Calculated effective electron mass, minimum direct gap and effective hole mass for crystals that contain scandium

The unnamed code was used with HSE06 for all entries. The table holds effective electron mass, minimum direct gap and effective hole mass. It covers 10 crystals that contain scandium.

```
crystal             electron mass (mₑ)  minimum direct gap (eV)  hole mass (mₑ)
ScIn3C3 (P6_3/mmc)               0.137                      1.1             0.2
ScAl3C3 (P6_3/mmc)               0.361                      2.3             0.3
ScAlGa2O6 (C2/m)                 0.369                      3.6             1.2
LiScRhSb (F-43m)                 0.412                      1.5             0.3
ScGa3C3 (P6_3/mmc)               0.459                      2.5             0.4
Lu2ScAlO6 (C2/m)                 0.530                      5.6             1.2
ScInB2O6 (R-3)                   0.662                      6.3             1.5
La2ScAlO6 (C2/m)                 0.708                      5.6             1.4
ScGaB2O6 (R-3)                   1.598                      6.7             2.0
LuScB2O6 (R-3)                   1.633                      6.6             1.5
```

The top value of the minimum direct gap belongs to ScGaB2O6: 6.7 eV. The bottom value belongs to ScIn3C3: 1.1 eV. Compare the minimum direct gap with the effective hole mass. Crystals with a larger minimum direct gap mostly have a larger effective hole mass too. This is a tendency, not a rule. Here the minimum direct gap goes up and down: ScAl3C3 2.3 eV, ScGa3C3 2.5 eV, ScIn3C3 1.1 eV. The only change is one element, going down its group. Group the crystals by whether they contain oxygen. The 6 that do average 5.7 eV in minimum direct gap. The others average 1.9 eV.